Computed minimum direct gap, mean nearest-neighbour distance and formation energy for crystals of three elements

For 13 crystals of three elements, the minimum direct gap, mean nearest-neighbour distance and formation energy were calculated with PBE. The calculations were performed with VASP, and the results are collected in the table. The mean atomic mass is not a calculated quantity. It follows directly from the chemical formula.

```
crystal,structure,minimum direct gap (eV),mean nearest-neighbour distance (Å),formation energy (eV/atom),mean atomic mass (u)
Rb3NbSe4,I-42m,2.048,2.7973,-1.061,83.15
CsNaS,P4/nmm,2.513,3.1235,-1.071,62.65
Hg2As3I,C2/c,0.718,2.6582,-0.108,125.47
Hf2SnO6,Immm,1.972,2.1944,-2.764,63.52
ZnTeO4,Pnma,1.080,1.8835,-0.978,42.83
NaNbN2,R-3m,1.311,2.2161,-0.813,35.98
Ca2Zn5O7,R3m,1.071,2.0228,-1.759,37.07
Ga7As2P5,R3m,0.994,2.3949,-0.391,56.63
Mg3Cd3P4,P-42m,0.323,2.6311,-0.188,53.40
ZnHg2S3,C2,1.585,2.3828,-0.291,93.79
NaAgBr2,P3m1,1.699,2.9559,-1.012,72.67
ZrMoO5,Pm,1.273,1.8913,-2.499,38.17
MgSiO3,Pnma,5.535,1.8523,-2.619,20.08
```

With 3.1235 Å, CsNaS has the largest mean nearest-neighbour distance of all crystals in the table, whereas the mean nearest-neighbour distance of MgSiO3 is smallest, at 1.8523 Å. Where the mean nearest-neighbour distance is larger, the mean atomic mass is mostly higher too.

One deviation from the trend is found when CsNaS is compared with ZnHg2S3: with a larger mean nearest-neighbour distance (3.1235 Å against 2.3828 Å), CsNaS nevertheless has a mean atomic mass that is lower (62.65 u against 93.79 u). The tendency is also not followed by NaNbN2 and ZnTeO4. A larger mean nearest-neighbour distance is computed for NaNbN2 (2.2161 Å) than for ZnTeO4 (1.8835 Å), whereas the mean atomic mass of NaNbN2, 35.98 u, is lower than that of ZnTeO4, 42.83 u. A similar mean nearest-neighbour distance does not imply a similar mean atomic mass, as the comparison of Hg2As3I (2.6582 Å, 125.47 u) with Mg3Cd3P4 (2.6311 Å, 53.40 u) shows.